Using the unnamed code with PBEsol, the distance to the site's neighbours and gap between filled and empty levels were calculated for 15 selenium-doped crystals, and the results are gathered in the table.

\begin{tabular}{lrrrr}
\hline
crystal & crystal structure & defect & mean distance to neighbours (Å) & gap between filled and empty levels (eV) \\
\hline
AlIn4As2P3 & R3m & Se-doped, cell of 30 atoms & 2.72 & 0.0 \\
AlIn5As6 & Cm & Se-doped, cell of 36 atoms & 2.69 & 0.0 \\
CdAs2 & I4\_122 & Se-doped, cell of 24 atoms & 2.66 & 0.0 \\
ZnCdHgS3 & Cm & Se-doped, cell of 36 atoms & 2.60 & 0.6 \\
Al2InAsP2 & P3m1 & Se-doped, cell of 54 atoms & 2.60 & 0.0 \\
WMoS4 & – & Se-doped, sheet, cell of 36 atoms & 2.52 & 1.8 \\
ZnGeP2 & I-42d & Se-doped, cell of 32 atoms & 2.50 & 0.0 \\
SiGe5N8 & Pm & Se-doped, cell of 28 atoms & 2.48 & 0.0 \\
GaInO3 & P6\_3/mmc & Se-doped, cell of 30 atoms & 2.46 & 0.8 \\
CdCu2SiS4 & Pmn2\_1 & Se-doped, cell of 32 atoms & 2.42 & 1.0 \\
ZnGaNO & Pca2\_1 & Se-doped, cell of 32 atoms & 2.37 & 0.0 \\
MgAl2O4 & spinel & Se-doped, cell of 56 atoms & 2.37 & 3.7 \\
Cu2SiS3 & Cmc2\_1 & Se-doped, cell of 36 atoms & 2.35 & 1.2 \\
LaCuO2 & R-3m & Se-doped, cell of 32 atoms & 2.08 & 2.1 \\
PbTiO3 & P4mm & Se-doped, cell of 40 atoms & 2.01 & 2.0 \\
\hline
\end{tabular}

The distance to the site's neighbours of Se-doped MgAl2O4, 2.37 Å, is close to that of Se-doped Cu2SiS3, 2.35 Å. Their gap between filled and empty levels values, however, are clearly apart (3.7 eV for Se-doped MgAl2O4 and 1.2 eV for Se-doped Cu2SiS3). The distance to the site's neighbours and the gap between filled and empty levels tend to run counter to each other, with a larger distance to the site's neighbours generally accompanied by a smaller gap between filled and empty levels. Still, there are departures from the trend, such as Se-doped WMoS4 and Se-doped ZnGaNO. Here Se-doped WMoS4 has the larger distance to the site's neighbours, at 2.52 Å against 2.37 Å, while its gap between filled and empty levels is larger, at 1.8 eV against 0.0 eV. We see a further exception when comparing Se-doped ZnCdHgS3 with Se-doped SiGe5N8. The distance to the site's neighbours is larger for Se-doped ZnCdHgS3 than for Se-doped SiGe5N8 (2.60 Å and 2.48 Å), whereas the gap between filled and empty levels of Se-doped ZnCdHgS3, 0.6 eV, is larger than the 0.0 eV of Se-doped SiGe5N8. Splitting the table helps here: the 5 crystals that contain oxygen average 1.7 eV in gap between filled and empty levels, the remaining ones 0.5 eV.